Consider the following 11 crystals that contain tin. Their formation energies were calculated using Quantum ESPRESSO 7.5 at the PBE+D3(BJ) level, and the results are given in the table. We should add that the mean atomic mass comes from the formula of each crystal rather than from the calculations.

\begin{tabular}{lrrr}
\hline
crystal & structure & formation energy (eV/atom) & mean atomic mass (u) \\
\hline
GeSnBi3SbTe8 & Cm & -0.19 & 140 \\
GeSnSb4Te8 & Cm & -0.14 & 121 \\
GeSn3Se7S & Pm & -0.32 & 84 \\
SnAs2P2I2 & R3m & 0.05 & 83 \\
Sn4TeSe3S4 & P3m1 & -0.39 & 81 \\
GeSn2C & Pmm2 & 0.58 & 81 \\
Sn4Se3S5 & Cm & -0.46 & 73 \\
ZnSn7O8 & I4mm & -1.31 & 64 \\
Mg2Sn & antifluorite & -0.19 & 56 \\
CuSnO2 & P4mm & -0.79 & 54 \\
SiSnC2 & I-42d & 0.23 & 43 \\
\hline
\end{tabular}

Looking down the formation energy column, the values run from -1.31 eV/atom for ZnSn7O8 up to 0.58 eV/atom for GeSn2C. No clear tendency links the formation energies to the mean atomic masses of these crystals.